Listed here are 10 point defects in crystals that contain tantalum together with their density of states near the Fermi level and substitution energy, each obtained from a PBEsol calculation in GPAW.

```
crystal   crystal structure                            defect  DOS within 0.4 eV of the Fermi level (states/eV per atom)  substitution energy (eV)
TaNbCo6              P4/mmm        Hf-doped, cell of 32 atoms                                                       1.11                      0.12
Ti3TaSi4               Pmmm        Ge-doped, cell of 32 atoms                                                       0.59                      0.26
TaS2                      –  P-doped, sheet, cell of 36 atoms                                                       0.44                      1.55
TaNb2CN2              P-6m2         V-doped, cell of 24 atoms                                                       0.41                      0.46
TaNbC2                P-6m2        Ti-doped, cell of 32 atoms                                                       0.38                     -0.51
TiTaAl4                Amm2        Sn-doped, cell of 36 atoms                                                       0.46                      0.89
TaWMo2              Heusler        Hf-doped, cell of 32 atoms                                                       0.52                      0.58
TaSiC2                 P3m1         N-doped, cell of 36 atoms                                                       0.35                     -1.98
TaC               rock salt        Mo-doped, cell of 32 atoms                                                       0.32                      1.44
MgTaZnRe              F-43m        Cr-doped, cell of 32 atoms                                                       0.63                      1.05
```

Across these crystals, knowing the density of states near the Fermi level says little about the substitution energy. Separating out the 4 crystals that contain carbon gives a mean density of states near the Fermi level of 0.36 states/eV per atom for that group and 0.62 states/eV per atom for the remainder. The highest density of states near the Fermi level in the set belongs to Hf-doped TaNbCo6 (1.11 states/eV per atom), and the lowest belongs to Mo-doped TaC (0.32 states/eV per atom).

These are neutral defects, and each energy refers to exchanging atoms with the pure elements.